## Films with (100) faces: ionisation energy, electron affinity and band gap

Calculated quantities: ionisation energy, electron affinity and band gap. Set: 11 films with (100) faces. Method: PBEsol. Program: VASP 6.6.1. Structural relaxation was performed separately, with PBE.

```json
[
  {"crystal": "Si3Ge2Sn(100)", "crystal structure": "Imm2", "film": "8.1 Å, H-capped", "ionisation energy (eV)": 4.466, "electron affinity (eV)": 3.662, "band gap (eV)": 0.80},
  {"crystal": "TaIrSi2(100)", "crystal structure": "Pmn2_1", "film": "4.1 Å", "ionisation energy (eV)": 4.841, "electron affinity (eV)": 4.657, "band gap (eV)": 0.18},
  {"crystal": "Si5Ge2C(100)", "crystal structure": "I-4", "film": "10.5 Å", "ionisation energy (eV)": 4.873, "electron affinity (eV)": 4.452, "band gap (eV)": 0.42},
  {"crystal": "Sn2SeS(100)", "crystal structure": "Pmn2_1", "film": "4.1 Å", "ionisation energy (eV)": 4.949, "electron affinity (eV)": 4.112, "band gap (eV)": 0.84},
  {"crystal": "Cd3Te2S(100)", "crystal structure": "I-4m2", "film": "9.1 Å", "ionisation energy (eV)": 5.389, "electron affinity (eV)": 4.281, "band gap (eV)": 1.11},
  {"crystal": "HfO2(100)", "crystal structure": "P4_2/nmc", "film": "7.2 Å", "ionisation energy (eV)": 5.950, "electron affinity (eV)": 2.230, "band gap (eV)": 3.72},
  {"crystal": "ScInO3(100)", "crystal structure": "C2/m", "film": "17.3 Å", "ionisation energy (eV)": 6.724, "electron affinity (eV)": 4.422, "band gap (eV)": 2.30},
  {"crystal": "Ta2O5(100)", "crystal structure": "Cmmm", "film": "3.9 Å", "ionisation energy (eV)": 6.821, "electron affinity (eV)": 3.919, "band gap (eV)": 2.90},
  {"crystal": "ZrTiO4(100)", "crystal structure": "I-4m2", "film": "7.8 Å", "ionisation energy (eV)": 6.858, "electron affinity (eV)": 3.943, "band gap (eV)": 2.92},
  {"crystal": "LaVO4(100)", "crystal structure": "I4_1/amd", "film": "11.3 Å", "ionisation energy (eV)": 7.020, "electron affinity (eV)": 4.200, "band gap (eV)": 2.82},
  {"crystal": "ZrGeO4(100)", "crystal structure": "Cmmm", "film": "9.9 Å", "ionisation energy (eV)": 7.560, "electron affinity (eV)": 7.049, "band gap (eV)": 0.51}
]
```

Crystals with a larger band gap mostly have a smaller electron affinity. Compare LaVO4(100) (band gap 2.82 eV, electron affinity 4.200 eV) with Si3Ge2Sn(100) (band gap 0.80 eV, electron affinity 3.662 eV). Here the crystal with the larger band gap has the larger electron affinity. ScInO3(100) and Sn2SeS(100) also run counter to the tendency. Of the two, ScInO3(100) has the larger band gap (2.30 eV versus 0.84 eV), while its electron affinity is larger (4.422 eV versus 4.112 eV). The largest value of band gap is found for HfO2(100), the smallest for TaIrSi2(100). The two values are 3.72 eV and 0.18 eV. Averaged over the 6 crystals that contain oxygen, the band gap is 2.53 eV. Averaged over the rest, it is 0.67 eV.